## Calculated density of states near the Fermi level and maximum atomic spin moment for a set of point defects in crystals that contain iron

The table below lists the density of states near the Fermi level and maximum atomic spin moment of 11 point defects in crystals that contain iron. All values were calculated with r2SCAN+rVV10 in the unnamed code.

```
crystal,crystal structure,defect,DOS within 0.4 eV of the Fermi level (states/eV per atom),max. spin moment of an atom (μB)
NbFeS4,P-6m2,"H interstitial, cell of 25 atoms",0.4,2.973
FeTe,P4/nmm,"Fe interstitial, cell of 33 atoms",0.5,2.872
Fe,fcc,6.25% Co,0.9,2.912
FeNi3,Cu3Au type,"Mn-doped, cell of 32 atoms",0.6,3.547
AlFe3,Fm-3m,"Fe vacancy (next to 8 Fe), cell of 31 atoms",0.7,2.796
GaFe3Co4,P4/mmm,"Fe vacancy (site 3 of 3), cell of 31 atoms",0.5,3.000
AlFeCo2,Heusler,"Mn-doped, cell of 32 atoms",0.3,3.338
Fe2NiB3,Cmcm,12.5% Mn,0.4,2.069
GaFe3,Fm-3m,"Co-doped, cell of 32 atoms",0.7,2.720
NaFeAs,P4/nmm,"Fe vacancy, cell of 23 atoms",0.4,2.821
Fe3Ge,Fm-3m,"Sn-doped, cell of 32 atoms",0.8,2.729
```

The highest density of states near the Fermi level in the table belongs to Fe with 6.25% Co, with 0.9 states/eV per atom. The lowest density of states near the Fermi level is that of Mn-doped AlFeCo2, with 0.3 states/eV per atom. The density of states near the Fermi level does not follow the maximum atomic spin moment in any recognizable way across the crystals listed. For the Fe vacancy in AlFe3 the maximum atomic spin moment is 2.796 μB and for the Fe vacancy in NaFeAs it is 2.821 μB, almost the same value, while the density of states near the Fermi level amounts to 0.7 states/eV per atom for the former and 0.4 states/eV per atom for the latter.